### Calculated effective hole mass and effective electron mass of crystals that contain cadmium

Using GPAW and PW91, we obtained the effective hole mass and effective electron mass of 6 crystals that contain cadmium, listed in the table that follows.

```
crystal   structure  hole mass (mₑ)  electron mass (mₑ)
CdPbTeSe       Pmm2            0.56               0.279
MgCdSeS         R3m            0.41               0.162
BeCdSeS         R3m            0.39               0.180
Zn3CdO4        Amm2            0.25               0.107
ZnCdSeS         R3m            0.24               0.099
ZnCdTe2       P-4m2            0.15               0.064
```

As a rule, though not a strict one, the effective electron mass increases along with the effective hole mass. The trend does not hold for MgCdSeS and BeCdSeS. Although the effective hole mass of MgCdSeS is larger (0.41 mₑ versus 0.39 mₑ), its effective electron mass (0.162 mₑ) is smaller than that of BeCdSeS (0.180 mₑ).